Data memo: ionisation energy, band gap and electron affinity of single layers

The table lists the ionisation energy, band gap and electron affinity of 13 single layers, calculated with PBE+D2 in Quantum ESPRESSO 7.5. The geometries used here come from an earlier relaxation with PBE+D3(BJ).

```
crystal,ionisation energy (eV),band gap (eV),electron affinity (eV)
Nb2O5,9.3,3.0,6.316
SnS2,6.8,1.6,5.185
ZrNCl,6.7,1.9,4.763
Sc2Te3,5.2,0.4,4.763
NbIBrO,5.5,0.8,4.737
ZrBrN,6.4,1.9,4.558
Sb2Se3,5.2,0.8,4.352
MoS2,5.9,1.8,4.135
GaGeTe,5.0,0.9,4.065
InTe,5.5,1.6,3.877
MoSe2,5.3,1.6,3.740
As2S3,5.6,2.2,3.459
MgBr2,7.3,4.8,2.478
```

The band gap ranges from 0.4 eV for Sc2Te3 to 4.8 eV for MgBr2. The ionisation energy and the band gap tend to rise together. Where the ionisation energy is higher, the band gap is mostly larger. Compare SnS2 and As2S3. The ionisation energy is 6.8 eV for SnS2 and 5.6 eV for As2S3, and the band gap is 1.6 eV for SnS2 and 2.2 eV for As2S3. The crystal with the higher ionisation energy thus has the smaller band gap, against the tendency. Averaged over the 3 crystals that contain tellurium, the band gap is 1.0 eV. Over the remaining crystals it is 2.0 eV.